For 10 crystals of space group P2/m we have calculated the mean nearest-neighbour distance and formation energy with PBE, using CP2K 2026.2, and the results are collected in the following table.

<table>
<tr><th>crystal</th><th>mean nearest-neighbour distance (Å)</th><th>formation energy (eV/atom)</th></tr>
<tr><td>NbVO5</td><td>1.7846</td><td>-2.387</td></tr>
<tr><td>CaCuF3</td><td>1.9874</td><td>-2.622</td></tr>
<tr><td>TiNbRu2O8</td><td>1.9896</td><td>-1.859</td></tr>
<tr><td>HfTiTa2N4</td><td>2.1883</td><td>-1.455</td></tr>
<tr><td>HfTaC2</td><td>2.2496</td><td>-0.941</td></tr>
<tr><td>ZrHf2N2</td><td>2.2663</td><td>-1.579</td></tr>
<tr><td>Y4AsClO4</td><td>2.3917</td><td>-3.019</td></tr>
<tr><td>Ti3TaAl6Ni2</td><td>2.5827</td><td>-0.427</td></tr>
<tr><td>ZrHfNb2Se8</td><td>2.7358</td><td>-0.679</td></tr>
<tr><td>Cd6Se5S</td><td>2.8130</td><td>-0.517</td></tr>
</table>

- The highest formation energy in the table belongs to Ti3TaAl6Ni2 (-0.427 eV/atom), the lowest to Y4AsClO4 (-3.019 eV/atom).
- A higher formation energy mostly goes together with a larger mean nearest-neighbour distance in this table, although some crystals depart from this.
- Exceptions exist, and TiNbRu2O8 and Y4AsClO4 provide one. Although TiNbRu2O8 has the higher formation energy of the two, -1.859 eV/atom against -3.019 eV/atom, its mean nearest-neighbour distance of 1.9896 Å is smaller than that of Y4AsClO4, 2.3917 Å.
- Averaged over the 3 crystals that contain oxygen, the formation energy comes to -2.422 eV/atom, compared with -1.174 eV/atom for the rest.